Below are 9 point defects in crystals that contain aluminium, each with its distance to the site's neighbours and change in volume per atom as calculated with PET-OMAD-S in UPET.

| crystal | crystal structure | defect | mean distance to neighbours (Å) | change in volume (%) |
|---|---|---|---|---|
| GaAlSb2 | P3m1 | 25% Zn | 2.6045 | -0.8 |
| Al3Cu2 | P-3m1 | Zn-doped, cell of 30 atoms | 2.4992 | -0.4 |
| Al3Ga3SbAs5 | P3m1 | 16.7% Si | 2.4138 | -0.2 |
| MnAl12 | Im-3 | Ga-doped, cell of 26 atoms | 2.7741 | -0.1 |
| Ta2NbAl9 | Fmmm | Hf-doped, cell of 36 atoms | 2.8385 | 1.0 |
| BaAl2P2 | P6_3/mmc | Ge-doped, cell of 30 atoms | 2.4973 | 1.0 |
| TiAl2 | Cmmm | Sc-doped, cell of 36 atoms | 2.8538 | 1.1 |
| Sc3AlN4 | Cmmm | 12.5% C | 2.2037 | 1.8 |
| AlGa2As3 | C222 | Sb-doped, cell of 24 atoms | 2.5932 | 2.0 |

Knowing the distance to the site's neighbours of a crystal in this table tells us little about its change in volume per atom.